Here we collect calculated maximum zone-centre phonon frequency without LO shift, mean nearest-neighbour distance and minimum optical phonon frequency for 18 crystals that contain copper. The calculations used MACE-MPA-0 and were run in MACE.

\begin{tabular}{lrrr}
\hline
crystal & max. phonon at Γ, no LO shift (cm⁻¹) & mean nearest-neighbour distance (Å) & min. optical phonon at Γ (cm⁻¹) \\
\hline
CuHgC2O6 (R-3) & 1305 & 1.4921 & 84.74 \\
AlGaCu2O4 (P-3m1) & 724 & 1.8988 & 62.43 \\
Cs2NaCuO2 (C2/m) & 608 & 2.2265 & 52.79 \\
MgCd2Cu3O6 (P3m1) & 514 & 2.0222 & 24.01 \\
RbMnCuN2 (P-4m2) & 471 & 2.1799 & 44.38 \\
ZnCu3O4 (Cmmm) & 462 & 2.0180 & -243.72 \\
Mn3Cu2O5 (R-3m) & 379 & 2.1910 & -106.92 \\
YCuSeO (R3m) & 348 & 2.2743 & 78.20 \\
CuAgAsS3 (Cc) & 326 & 2.3186 & 42.49 \\
Cu2HgSiTe4 (I-42m) & 319 & 2.6275 & 38.57 \\
Co4CuRu (C2/m) & 235 & 2.5064 & 101.07 \\
YCoCu (Imma) & 230 & 2.6911 & 72.14 \\
CuIr (P3m1) & 223 & 2.6013 & 75.63 \\
TiTaCuRu (F-43m) & 211 & 2.7002 & 91.24 \\
NaLiCu2Se2 (P4mm) & 211 & 2.6423 & 66.64 \\
CuPd3Sn2Bi2 (Pmm2) & 181 & 2.7332 & 20.70 \\
Na3CuBr4 (P-43m) & 170 & 2.6419 & 29.20 \\
FeCoCuPb (F-43m) & 166 & 2.6726 & 94.87 \\
\hline
\end{tabular}

The mean nearest-neighbour distance and the maximum zone-centre phonon frequency without LO shift tend to move in opposite directions here: a larger mean nearest-neighbour distance usually comes with a lower maximum zone-centre phonon frequency without LO shift. The trend does not hold for Cs2NaCuO2 and ZnCu3O4. The mean nearest-neighbour distance is 2.2265 Å for Cs2NaCuO2 and 2.0180 Å for ZnCu3O4, while the maximum zone-centre phonon frequency without LO shift is 608 cm⁻¹ and 462 cm⁻¹ respectively, so the maximum zone-centre phonon frequency without LO shift of Cs2NaCuO2 is higher. Of all the crystals listed, CuPd3Sn2Bi2 has the largest mean nearest-neighbour distance, at 2.7332 Å. The smallest value belongs to CuHgC2O6, at 1.4921 Å. Some entries in the phonon table are negative. Read these as imaginary frequencies, which tell us that the structure in its present form is not stable.